The densities of states near the Fermi level of 15 crystals that contain tellurium were calculated with r2SCAN+rVV10 in VASP and are gathered in the table that follows. Structural relaxation was done separately, with PBE+D3(BJ), prior to the calculations reported here. No calculation lies behind the mean atomic mass, which is determined by the composition given in the formula.

```
crystal     structure  DOS within 0.2 eV of the Fermi level (states/eV per atom)  mean atomic mass (u)
TaTe2            C2/m                                                      0.339                 145.4
InTlTe3           R3m                                                      0.427                 140.4
TaWTe3Se         P3m1                                                      0.578                 137.8
HfSnTe4         P-3m1                                                      0.268                 134.6
TiTaTe4         P-3m1                                                      0.550                 123.2
Pt3TeSe5         P3m1                                                      0.252                 123.1
In3Te4           R-3m                                                      0.204                 122.1
GaTlTeSe        P-3m1                                                      0.098                 120.2
PtTeS           P-6m2                                                      0.526                 118.2
HfSnTeSe3        P3m1                                                      0.099                 110.3
HfTiTe2Se2       P2/m                                                      0.241                 106.6
TaMoTe2S2       P-6m2                                                      0.575                  99.4
ZrTeSe           P3m1                                                      0.188                  99.3
V2TeSe3          P3m1                                                      0.476                  77.7
VWTeS3           P3m1                                                      0.267                  76.4
```

The highest density of states near the Fermi level in the set belongs to TaWTe3Se (0.578 states/eV per atom), and the lowest belongs to GaTlTeSe (0.098 states/eV per atom). Across these crystals, knowing the mean atomic mass says little about the density of states near the Fermi level. Averaged over the 4 crystals that contain tantalum, the density of states near the Fermi level is 0.510 states/eV per atom, against 0.277 states/eV per atom for the rest. A near match in mean atomic mass (123.2 u for TiTaTe4, 123.1 u for Pt3TeSe5) does not carry over to the density of states near the Fermi level, which is 0.550 states/eV per atom for TiTaTe4 and 0.252 states/eV per atom for Pt3TeSe5.